## Table of mean nearest-neighbour distance, effective electron mass, formation energy and effective hole mass for crystals that contain bismuth

Below are the mean nearest-neighbour distance, effective electron mass, formation energy and effective hole mass of 10 crystals that contain bismuth. All values come from PBEsol calculations run in VASP 6.6.1.

| crystal | structure | mean nearest-neighbour distance (Å) | electron mass (mₑ) | formation energy (eV/atom) | hole mass (mₑ) |
|---|---|---|---|---|---|
| La3In4BiO12 | Pm | 2.1993 | 1.173 | -2.327 | 2.603 |
| KTiBiO4 | P4/nmm | 2.0954 | 0.838 | -2.222 | 0.952 |
| Ba3Bi2O6 | I4/mmm | 2.3174 | 0.591 | -2.070 | 0.193 |
| Cs2AgBiIBr5 | I4mm | 3.0206 | 0.263 | -1.220 | 0.325 |
| SnPbBi2O6 | Pmm2 | 2.1400 | 0.569 | -1.208 | 1.038 |
| Bi2Cl5F | I4/mmm | 2.5280 | 0.159 | -1.168 | 0.110 |
| Li2InBiS4 | C2/m | 2.6305 | 0.713 | -0.847 | 0.541 |
| BaYbMg4Bi4 | C2/m | 3.0007 | 0.029 | -0.595 | 0.072 |
| Mg6BiAs3 | Cm | 2.6782 | 0.059 | -0.490 | 0.277 |
| In2BiSe4 | P4/nnc | 2.6592 | 0.281 | -0.449 | 0.650 |

A larger effective electron mass is, as a rule, accompanied by a lower formation energy. The tendency does not hold for Li2InBiS4 and Cs2AgBiIBr5. Although the effective electron mass of Li2InBiS4, 0.713 mₑ, is larger than that of Cs2AgBiIBr5, 0.263 mₑ, its formation energy of -0.847 eV/atom is higher than the -1.220 eV/atom of Cs2AgBiIBr5. Of the crystals, 4 contain oxygen. Their mean formation energy is -1.957 eV/atom, compared with -0.795 eV/atom for the remainder. The highest formation energy in the table belongs to In2BiSe4, at -0.449 eV/atom, and the lowest to La3In4BiO12, at -2.327 eV/atom.